**Computed volume per atom, elastic constant C12 and elastic constant C11 in crystals of space group P-6m2**

Each of the 15 crystals of space group P-6m2 below was calculated with PET-OMat-S in UPET, and the table gives the resulting volume per atom, elastic constant C12 and elastic constant C11.

```
crystal     volume per atom (Å³)  C12 (GPa)  C11 (GPa)
TiIn2CoN4                 13.441     124.59      196.6
Al7Ag                     16.598      71.57      105.9
K6AsP                     37.449      12.94       21.2
Ni2CuSn                   15.323     125.64      122.9
ZrHfNi6                   12.953     127.36      278.3
TaMo5N6                   10.308     202.57      553.6
Sc2AlSb3                  25.471      43.10       76.8
CdNi2Au2Ge                15.513     123.97      175.8
Al2NiCu                   13.014      84.65      180.1
ZrHf3                     22.647      60.66      171.9
NbCrC2                     9.986     150.97      499.1
Ti4P2IBr                  18.107      52.78      153.3
TaCo6W                    11.750     173.46      423.4
Ta2Nb3P5                  16.104     120.93      273.9
InNi4Sb                   13.981     169.14      211.1
```

Sorting by volume per atom roughly sorts by elastic constant C12 as well, but in the opposite direction. This does not hold for Ni2CuSn against Al2NiCu. With 15.323 Å³ its volume per atom is larger than the 13.014 Å³ of Al2NiCu, but its elastic constant C12 is higher: 125.64 GPa compared with 84.65 GPa. TaCo6W and NbCrC2 likewise do not follow the pattern. TaCo6W has a larger volume per atom than NbCrC2 (11.750 Å³ and 9.986 Å³), while its elastic constant C12 is higher, at 173.46 GPa for TaCo6W and 150.97 GPa for NbCrC2. Split by whether they contain phosphorus, the crystals give mean volumes per atom of 23.887 Å³ (the 3 that do) and 15.082 Å³ (the rest).